# Crystals that contain nitrogen: mean nearest-neighbour distances

The table below lists mean nearest-neighbour distances for 10 crystals that contain nitrogen, calculated with PET-OMAD-S+D3(BJ) in UPET 0.3.1. The mean atomic mass is not a calculated result. It follows from the formula.

| crystal | structure | mean atomic mass (u) | mean nearest-neighbour distance (Å) |
|---|---|---|---|
| In3As2N | Imm2 | 84.7 | 2.3118 |
| YIn2N3 | P-3m1 | 60.1 | 2.3375 |
| Cu3N | ReO3 type | 51.2 | 1.8654 |
| Y2ScInN4 | I4/mmm | 49.2 | 2.2884 |
| ZrNCl | R-3m | 46.9 | 2.3087 |
| Al3InAs2N2 | C2 | 46.7 | 2.0740 |
| InAlN2 | P-4m2 | 42.5 | 1.9642 |
| Sc3AlN4 | Pm-3m | 27.2 | 2.1762 |
| AlN | rock salt | 20.5 | 2.0086 |
| GaB7N8 | Imm2 | 16.1 | 1.4786 |

Mean nearest-neighbour distance is largest for YIn2N3 (2.3375 Å) and smallest for GaB7N8 (1.4786 Å). Mean atomic mass and mean nearest-neighbour distance tend to rise together: where mean atomic mass is higher, mean nearest-neighbour distance is usually larger. Cu3N and Sc3AlN4 run against this tendency. Cu3N has the higher mean atomic mass, 51.2 u against 27.2 u, yet its mean nearest-neighbour distance is smaller: 1.8654 Å against 2.1762 Å.